Table: ionisation energy, surface energy and minimum direct gap of films that contain boron

Calculated ionisation energy, surface energy and minimum direct gap for 8 films that contain boron are tabulated here. Method: PBEsol, program: VASP 6.6.1.

```
crystal           crystal structure    film  ionisation energy (eV)  surface energy (J/m²)  minimum direct gap (eV)
BN(110)                 zinc blende  14.0 Å                   6.712                  3.171                      2.9
TaBO4(110)                 I4_1/amd   4.4 Å                   7.926                  1.706                      3.0
NbBO4(110)                 I4_1/amd   6.6 Å                   7.878                  1.478                      2.9
B3P2N(100)                     Imm2   6.0 Å                   5.576                  1.387                      1.2
B5Sb2AsP2(11-20)                R3m   6.9 Å                   5.106                  1.344                      0.5
AlGaBP3(010)                   Imm2   3.6 Å                   5.207                  0.739                      1.5
AlInBAs3(100)                  Imm2   3.8 Å                   4.490                  0.549                      0.6
InBSbN(11-20)                  P3m1   7.2 Å                   4.384                  0.387                      0.4
```

Where the ionisation energy is higher, the minimum direct gap is larger in most cases. B3P2N(100) and AlGaBP3(010) run against this: B3P2N(100) has the higher ionisation energy (5.576 eV against 5.207 eV), yet its minimum direct gap is smaller, 1.2 eV against 1.5 eV. The minimum direct gap spans 0.4 eV (InBSbN(11-20)) to 3.0 eV (TaBO4(110)).